Data for crystals of space group C2/c that contain oxygen: calculated bulk modulus, longitudinal speed of sound, formation energy and Debye temperature

We calculated the bulk modulus, longitudinal speed of sound, formation energy and Debye temperature of 11 crystals of space group C2/c that contain oxygen with SevenNet-l3i5. The calculations were run in SevenNet 0.13.0, and the results are collected in the table below.

```
crystal    bulk modulus (GPa)  longitudinal speed of sound (km/s)  formation energy (eV/atom)  elastic Debye temperature (K)
MgTeH2O5                38.50                               4.406                     −1.3332                          357.6
ZrHf3O8                166.66                               4.917                     −3.4512                          317.3
SbAsO5                  74.61                               5.175                     −1.2207                          392.8
CdSi2SnO6               87.02                               5.347                     −2.1062                          390.3
CaCdSi2O6               74.29                               5.416                     −2.5433                          402.7
Ca2In2O5               101.31                               5.624                     −2.0431                          406.3
Ga2Ge2O7                91.48                               5.714                     −1.7167                          453.4
LuScTi2O7              132.10                               6.413                     −3.3415                          429.1
LuTiSi2O7              151.51                               6.568                     −2.9961                          443.1
LaYSi2O7               126.94                               6.644                     −3.1918                          446.6
LuYSi2O7               145.58                               6.758                     −3.2471                          497.8
```

Among these crystals the formation energy is highest for SbAsO5 and lowest for ZrHf3O8, with values of −1.2207 eV/atom and −3.4512 eV/atom. Broadly, the formation energy moves against the bulk modulus: a higher bulk modulus mostly goes with a lower formation energy. Compare Ga2Ge2O7 with CaCdSi2O6: the bulk modulus of Ga2Ge2O7 is higher (91.48 GPa against 74.29 GPa), while its formation energy is higher (−1.7167 eV/atom against −2.5433 eV/atom). This runs against the tendency. The same departure from the tendency also appears for LuTiSi2O7 and LuScTi2O7: the bulk modulus of LuTiSi2O7 is higher (151.51 GPa versus 132.10 GPa), but its formation energy is higher, at −2.9961 eV/atom compared with −3.3415 eV/atom. Averaged over the 3 crystals that contain lutetium, the formation energy is −3.1949 eV/atom, compared with −2.2008 eV/atom for the rest. The calculations say nothing about whether each of these crystals can actually be made, and some of them exist only on paper.